### Crystals that contain barium: formation energy and volume per atom

This file holds formation energy and volume per atom for 7 crystals that contain barium. The values come from PBEsol calculations run in VASP. The mean atomic mass is not a calculated result. It follows from the formula.

| crystal | formation energy (eV/atom) | mean atomic mass (u) | volume per atom (Å³) |
|---|---|---|---|
| BaSrTi2O6 (Pmm2) | -3.2508 | 41.7 | 12.305 |
| Ba2HfNbO6 (Fm-3m) | -3.2399 | 64.2 | 13.864 |
| Ba2ScNbO6 (P4/mmm) | -3.2154 | 50.9 | 13.791 |
| Ba3Hf2SnO9 (P-3m1) | -3.1138 | 68.8 | 14.254 |
| BaSrPt2AsP (P-3m1) | -1.0130 | 120.2 | 23.483 |
| BaBrClO6 (Cc) | -0.8841 | 38.7 | 17.647 |
| BaSi4 (I4/mmm) | -0.1958 | 49.9 | 20.879 |

The volume per atom is largest for BaSrPt2AsP and smallest for BaSrTi2O6. The values are 23.483 Å³ and 12.305 Å³. Crystals with a higher formation energy mostly have a larger volume per atom as well. There are exceptions. The trend does not hold for Ba2ScNbO6 and Ba2HfNbO6. Formation energy: -3.2154 eV/atom for Ba2ScNbO6, -3.2399 eV/atom for Ba2HfNbO6. Volume per atom: 13.791 Å³ for Ba2ScNbO6, 13.864 Å³ for Ba2HfNbO6. So Ba2ScNbO6 has the higher formation energy, but its volume per atom is smaller.